**Calculated mean nearest-neighbour distance and formation energy for crystals that contain tungsten**

Using PBE in the unnamed code, we computed the mean nearest-neighbour distance and formation energy of 8 crystals that contain tungsten. The table summarizes these results.

| crystal | structure | mean nearest-neighbour distance (Å) | formation energy (eV/atom) |
|---|---|---|---|
| WSn2 | P6_422 | 2.9239 | 0.5198 |
| TaWSi2 | P-6m2 | 2.5652 | −0.1722 |
| WMoSe6 | P4/mmm | 2.4666 | 0.1729 |
| WMoSe6 | Cmmm | 2.4657 | 0.1193 |
| WS3 | Cmce | 2.2296 | −0.3510 |
| WN | NiAs type | 2.1939 | −0.1699 |
| WMoO6 | P4/n | 1.8150 | −2.0422 |
| WSi3O8 | Pmm2 | 1.8105 | −2.2221 |

At 0.5198 eV/atom, WSn2 shows the highest formation energy of the set. WSi3O8 shows the lowest, with −2.2221 eV/atom. A larger mean nearest-neighbour distance usually goes with a higher formation energy in this set. An exception appears for TaWSi2 and WMoSe6 (Cmmm). Their mean nearest-neighbour distances are 2.5652 Å and 2.4657 Å, so the mean nearest-neighbour distance of TaWSi2 is larger. Their formation energies are −0.1722 eV/atom and 0.1193 eV/atom, so the formation energy of TaWSi2 is lower.